Calculations with PBEsol in VASP give the density of states near the Fermi level and mean nearest-neighbour distance of the 11 crystals that contain titanium listed below.

| crystal | DOS within 0.2 eV of the Fermi level (states/eV per atom) | mean nearest-neighbour distance (Å) |
|---|---|---|
| TiNiIrRu (P4mm) | 0.94 | 2.548 |
| Ti3Al4 (I4/mmm) | 0.79 | 2.758 |
| Hf3TiN2 (Amm2) | 0.44 | 2.149 |
| TiSe (Pnma) | 0.55 | 2.513 |
| Ti4H5 (P-42m) | 0.56 | 1.864 |
| ZrTi2NbSi4 (Pm) | 0.45 | 2.503 |
| ZrTiGe2 (Pmma) | 0.48 | 2.694 |
| TiPdSi4 (Amm2) | 0.60 | 2.528 |
| Ti2SiGe3 (C2) | 0.36 | 2.588 |
| Zr2Ti2Si3Ge (Pm) | 0.29 | 2.546 |
| TiNb2PdSi4 (Pm) | 0.43 | 2.522 |

Of all entries, Ti3Al4 shows the largest mean nearest-neighbour distance and Ti4H5 the smallest mean nearest-neighbour distance. Knowing the mean nearest-neighbour distance of a crystal here says little about its density of states near the Fermi level.